## Table of density and elastic constant C11 for crystals that contain phosphorus

The table lists the density and elastic constant C11 of 8 crystals that contain phosphorus. All values were calculated with MACE-MPA-0 in MACE.

| crystal | structure | density (g/cm³) | C11 (GPa) |
|---|---|---|---|
| ErP2 | P6/mmm | 7.2 | 96.0 |
| La2P | I4/mmm | 6.4 | 100.0 |
| Ga5SbAs4P2 | R3 | 4.8 | 82.4 |
| AlGa4P2N3 | R3m | 4.6 | 154.2 |
| GaIn4P5 | R3m | 4.4 | 113.1 |
| Y2PBr3 | P4/mmm | 4.1 | 117.6 |
| GaP | wurtzite | 4.0 | 134.2 |
| Al3SbP2 | P3m1 | 3.2 | 129.2 |

Where the density was higher, the elastic constant C11 was mostly lower. AlGa4P2N3 and Y2PBr3 did not fit this. The density of AlGa4P2N3 was higher (4.6 g/cm³ against 4.1 g/cm³), but its elastic constant C11, 154.2 GPa, was higher than the 117.6 GPa of Y2PBr3. At the two ends of the range of density stood ErP2 with 7.2 g/cm³ and Al3SbP2 with 3.2 g/cm³.